Table of bulk modulus, Debye temperature and electronic permittivity for crystals of space group Cm

This entry covers 9 crystals of space group Cm. Their bulk modulus, Debye temperature and electronic permittivity were calculated with PBEsol, using VASP 6.6.1.

```
crystal        bulk modulus (GPa)  elastic Debye temperature (K)  electronic relative permittivity
Mg4Te3S                     39.01                          199.3                             5.382
NbAl2SbO8                  180.65                          591.5                             3.961
ScAl3N4                    180.66                          730.7                             5.257
AlGaInP3                    78.97                          393.7                             9.947
CuAg2Se2C3SN3               35.92                          192.9                             4.284
MgCdSeS                     54.09                          224.5                             5.500
ZrHfGe2O8                  183.41                          451.7                             4.073
Zn3Al3AsP2S3                78.42                          408.5                             7.338
BaSrHN                      38.01                          263.1                             7.114
```

The bulk modulus ranges from 35.92 GPa for CuAg2Se2C3SN3 to 183.41 GPa for ZrHfGe2O8. In this table, the Debye temperature tends to be higher where the bulk modulus is higher.

Mg4Te3S and BaSrHN do not fit the tendency. The bulk modulus is 39.01 GPa for Mg4Te3S and 38.01 GPa for BaSrHN. The Debye temperature is 199.3 K for Mg4Te3S and 263.1 K for BaSrHN, so the Debye temperature of Mg4Te3S is lower. A similar bulk modulus does not mean a similar Debye temperature. ScAl3N4 has 180.66 GPa and 730.7 K, while ZrHfGe2O8 has 183.41 GPa and 451.7 K. Averaged over the 4 crystals that contain sulfur, the bulk modulus is 51.86 GPa. Averaged over all others, it is 132.34 GPa.